For 10 films with (010) faces that contain oxygen, the table gives the electron affinity, surface energy and band gap as calculated with PBEsol in VASP.

\begin{tabular}{lrrrrr}
\hline
crystal & crystal structure & film & electron affinity (eV) & surface energy (J/m²) & band gap (eV) \\
\hline
YTaO4(010) & P2\_1/c & 7.4 Å & 3.973 & 1.133 & 3.49 \\
TiSiO4(010) & Cmmm & 12.6 Å & 6.639 & 1.055 & 1.05 \\
Ta2O5(010) & Pmmn & 6.5 Å & 3.774 & 0.785 & 1.87 \\
Si2As2O(010) & Cmc2\_1 & 12.6 Å & 4.527 & 0.662 & 0.51 \\
TiO2(010) & Pnma & 5.6 Å & 4.386 & 0.313 & 3.47 \\
Li2AlGaO4(010) & C2/m & 7.1 Å & 3.171 & 1.896 & 2.67 \\
Zn2SO(010) & Cm & 15.6 Å & 4.376 & 0.520 & 1.73 \\
LaTaO4(010) & C2/c & 11.4 Å & 3.002 & 1.182 & 3.88 \\
Cs2BrClO6(010) & Cm & 12.8 Å & 2.320 & 0.154 & 4.18 \\
Ti2N2O(010) & Cmc2\_1 & 9.0 Å & 2.649 & 1.422 & 2.05 \\
\hline
\end{tabular}

- Most crystals that have a larger band gap show a smaller electron affinity.
- The tendency does not hold for YTaO4(010) and Ti2N2O(010). With 3.49 eV against 2.05 eV, YTaO4(010) has the larger band gap, yet its electron affinity (3.973 eV) is larger than that of Ti2N2O(010) (2.649 eV).
- Of all crystals in the table, TiSiO4(010) has the largest electron affinity (6.639 eV) and Cs2BrClO6(010) the smallest (2.320 eV).